Point defects in crystals that contain silicon: maximum shift of a host atom and outward shift of the neighbours

For 17 point defects in crystals that contain silicon, we calculated the maximum shift of a host atom and outward shift of the neighbours with PBEsol, using GPAW 26.7.0. The results are collected in the table that follows.

| crystal | crystal structure | defect | max. shift of a host atom (Å) | mean outward shift of neighbours (Å) |
|---|---|---|---|---|
| SiGe5 | P3m1 | Si vacancy, cell of 23 atoms | 1.63 | -0.507 |
| Si3Ge7 | Imm2 | Si vacancy (next to 2 Ge and 2 Si), cell of 29 atoms | 0.61 | -0.482 |
| SiGe3Sn2 | P3m1 | Si vacancy (next to 4 Sn), cell of 35 atoms | 0.60 | -0.426 |
| Si5Sn3 | P-43m | Si vacancy (next to 4 Si), cell of 31 atoms | 0.59 | -0.593 |
| Si3Ge4Sn | Pmm2 | Ge vacancy (next to 2 Si and 2 Sn), cell of 31 atoms | 0.56 | -0.373 |
| Si2Ge5C | P3m1 | Ge vacancy (site 3 of 5), cell of 31 atoms | 0.48 | 0.250 |
| Si9Ge | Cm | Si vacancy (site 9 of 9), cell of 29 atoms | 0.46 | -0.329 |
| SiGe3 | P2_1/m | Ge vacancy (site 3 of 3), cell of 31 atoms | 0.45 | -0.432 |
| Si2SnC3 | I-4m2 | C-on-Sn antisite, cell of 30 atoms | 0.44 | -0.437 |
| Si3Ge5 | Pmm2 | Si vacancy (next to 3 Ge and 1 Si), +0.75% biaxial strain in the (100) plane, cell of 31 atoms | 0.27 | -0.221 |
| TaSi3C4 | P3m1 | C vacancy (site 1 of 4), cell of 31 atoms | 0.20 | -0.176 |
| Si3Ge | Cmcm | Ge vacancy, +2.4% biaxial strain in the (010) plane, cell of 31 atoms | 0.20 | -0.151 |
| Si2GeSn | P-4m2 | Si-on-Sn antisite, cell of 32 atoms | 0.17 | -0.173 |
| SiSnC2 | P3m1 | Sn vacancy (site 1 of 3), cell of 35 atoms | 0.14 | -0.004 |
| Si2Ge3Sn | Imm2 | Sn-on-Ge antisite (next to 2 Si and 2 Sn), cell of 30 atoms | 0.13 | 0.129 |
| Si5GeN8 | Pm | N vacancy (site 8 of 8), cell of 27 atoms | 0.05 | -0.044 |
| Cr2MoSi6 | C222 | Cr-on-Mo antisite, cell of 36 atoms | 0.05 | -0.041 |

There is a general tendency in the table for a larger maximum shift of a host atom to go along with a smaller outward shift of the neighbours. Compare the Ge vacancy in Si2Ge5C and the Si-on-Sn antisite in Si2GeSn: the maximum shift of a host atom is larger for the Ge vacancy in Si2Ge5C (0.48 Å, against 0.17 Å), while the outward shift of the neighbours is larger (0.250 Å, against -0.173 Å). The Ge vacancy in Si3Ge4Sn and the C-on-Sn antisite in Si2SnC3 also go against the trend. Although the Ge vacancy in Si3Ge4Sn has the larger maximum shift of a host atom of the two (0.56 Å versus 0.44 Å), the outward shift of the neighbours of the Ge vacancy in Si3Ge4Sn is larger: -0.373 Å, compared with -0.437 Å for the C-on-Sn antisite in Si2SnC3.